For 10 crystals with the Heusler structure, maximum zone-centre phonon frequency without LO shift, lattice parameter a and density were calculated with PET-OMAD-S in UPET and are tabulated below.

```
crystal  max. phonon at Γ, no LO shift (cm⁻¹)  a (Å)  density (g/cm³)
LiAl2Rh                                445.95   5.98            5.096
ZnAl2Pd                                240.14   6.14            6.493
LiCu2Ge                                404.67   5.80            7.022
LiGa2Pd                                350.76   6.08            7.468
Sc2ZnPt                                244.57   6.53            8.345
TiZnPd2                                212.22   6.14            9.372
HfAlNi2                                282.76   6.02            9.807
AlNi2W                                 302.72   5.85           10.888
HfInPd2                                154.63   6.51           12.212
TiPd2Ir                                146.07   6.18           12.773
```

With 445.95 cm⁻¹, LiAl2Rh tops the table in maximum zone-centre phonon frequency without LO shift. At the bottom is TiPd2Ir, with 146.07 cm⁻¹. A larger lattice parameter a mostly goes with a lower maximum zone-centre phonon frequency without LO shift. An exception: Sc2ZnPt has the larger lattice parameter a (6.53 Å against 6.14 Å for TiZnPd2) but a higher maximum zone-centre phonon frequency without LO shift (244.57 cm⁻¹ against 212.22 cm⁻¹).